For 11 films with (010) faces, the ionisation energy, electron affinity and mean nearest-neighbour distance were calculated in GPAW 26.7.0 at the PBE level and are listed in the table.

```
crystal           crystal structure    film  ionisation energy (eV)  electron affinity (eV)  mean nearest-neighbour distance (Å)
Pb3TeSeS(010)                  Imm2  12.6 Å                   4.555                     3.5                                 2.88
Cs2Rb2Se3S3(010)                 Cm  15.9 Å                   4.425                     3.4                                 2.72
SnS(010)                       Pnma   4.0 Å                   5.100                     3.9                                 2.56
Ga5Sb2As3(010)                   Cm   8.4 Å                   4.789                     3.9                                 2.52
Al4InAs2P3(010)                  Cm   4.0 Å                   5.724                     3.7                                 2.36
Cu2SnS3(010)                     Cc  11.6 Å                   4.932                     4.8                                 2.32
Al2In2BP5(010)                   Cm   7.7 Å                   5.419                     4.2                                 2.24
SnO2(010)                      Pbcn  11.7 Å                   7.240                     6.3                                 2.03
YTaO4(010)                     C2/c  11.1 Å                   7.082                     3.4                                 1.95
Ge2SnN4(010)                 P2_1/m   8.1 Å                   5.776                     5.6                                 1.86
TiSiO4(010)                    Cmmm   9.5 Å                   7.341                     6.7                                 1.84
```

Sorting by mean nearest-neighbour distance roughly reverses the order by ionisation energy: a larger mean nearest-neighbour distance mostly goes with a lower ionisation energy. SnO2(010) and Ge2SnN4(010) break the pattern. SnO2(010) has the larger mean nearest-neighbour distance, 2.03 Å to 1.86 Å, but its ionisation energy is higher, 7.240 eV to 5.776 eV. Ge2SnN4(010) and TiSiO4(010) are almost equal in mean nearest-neighbour distance, 1.86 Å and 1.84 Å, while the ionisation energy is 5.776 eV for Ge2SnN4(010) and 7.341 eV for TiSiO4(010). The largest mean nearest-neighbour distance in the table belongs to Pb3TeSeS(010) (2.88 Å), the smallest to TiSiO4(010) (1.84 Å).